Density of states near the Fermi level, change in volume per atom and distance to the site's neighbours for a set of point defects in crystals that contain magnesium

Here we collect calculated density of states near the Fermi level, change in volume per atom and distance to the site's neighbours for 10 point defects in crystals that contain magnesium. The calculations used LDA and were run in CP2K 2026.2.

| crystal | crystal structure | defect | DOS within 0.4 eV of the Fermi level (states/eV per atom) | change in volume (%) | mean distance to neighbours (Å) |
|---|---|---|---|---|---|
| Mg2Sc | I4_1/amd | 12.5% In | 0.91 | -0.25 | 3.307 |
| LaMgNi4 | F-43m | Cd-doped, cell of 24 atoms | 0.84 | 0.41 | 2.927 |
| MgCuPI | Pmm2 | 12.5% Te | 0.44 | 2.19 | 2.663 |
| MgZrCu2C2 | P4/mmm | 12.5% N | 0.42 | -0.75 | 1.863 |
| Mg6CuSn | Amm2 | 16.7% In | 0.34 | 0.86 | 3.107 |
| Mg | hcp | 6.25% Si | 0.34 | -2.99 | 3.080 |
| MgCu2O3 | Pmmn | 8.33% N | 0.34 | -0.90 | 2.044 |
| MgSi2B2 | Pnnm | 25% N | 0.30 | -10.18 | 1.626 |
| Mg4InSb | R-3m | Ga-doped, cell of 24 atoms | 0.22 | -2.69 | 2.791 |
| Mg2Pb | antifluorite | 12.5% Al | 0.17 | -1.38 | 2.824 |

The density of states near the Fermi level and the change in volume per atom tend to go together in this table: a higher density of states near the Fermi level usually comes with a larger change in volume per atom. Mg2Sc with 12.5% In and MgCuPI with 12.5% Te go against this trend. Mg2Sc with 12.5% In has the higher density of states near the Fermi level of the two (0.91 states/eV per atom against 0.44 states/eV per atom), yet its change in volume per atom (-0.25 %) is smaller than that of MgCuPI with 12.5% Te (2.19 %). The density of states near the Fermi level ranges from 0.17 states/eV per atom for Mg2Pb with 12.5% Al to 0.91 states/eV per atom for Mg2Sc with 12.5% In.